## Density of states near the Fermi level and defect formation energy of point defects in crystals that contain niobium

Listed are 9 point defects in crystals that contain niobium with their density of states near the Fermi level and defect formation energy, as calculated with rev-vdW-DF2 in Quantum ESPRESSO 7.5.

| crystal | crystal structure | defect | DOS within 0.4 eV of the Fermi level (states/eV per atom) | defect formation energy (eV) |
|---|---|---|---|---|
| NbWMo2Se8 | P-6m2 | W-on-Mo antisite, cell of 36 atoms | 0.254 | 0.37 |
| NbW3Se8 | Pmm2 | W vacancy (site 3 of 3), cell of 23 atoms | 0.295 | 3.45 |
| NbWSeS3 | P3m1 | Nb vacancy, cell of 23 atoms | 0.320 | 5.61 |
| NbMoTeSe3 | P3m1 | Se vacancy (site 2 of 3), cell of 23 atoms | 0.331 | 2.54 |
| Nb2WMoSe8 | Pmm2 | W interstitial, cell of 25 atoms | 0.412 | 1.86 |
| NbWSe3S | P3m1 | Se vacancy (site 2 of 3), cell of 23 atoms | 0.474 | 3.38 |
| NbWTe4 | P-6m2 | Nb-on-Te antisite (next to 3 W), cell of 24 atoms | 0.525 | 2.62 |
| NbWTeS3 | P3m1 | W vacancy, +0.8% biaxial strain in the (0001) plane, cell of 23 atoms | 0.588 | 2.93 |
| NbWTe2Se2 | P-6m2 | W vacancy, cell of 23 atoms | 0.639 | 2.02 |

Across these crystals, the density of states near the Fermi level gives no clear indication of the defect formation energy. The Nb vacancy in NbWSeS3 has the highest defect formation energy in the table, 5.61 eV. The lowest defect formation energy, 0.37 eV, belongs to the W-on-Mo antisite in NbWMo2Se8. Separating the 3 crystals that contain sulfur gives a mean defect formation energy of 3.97 eV for them and 2.14 eV for the rest. Only neutral defects are considered. Atoms are exchanged with the pure elements.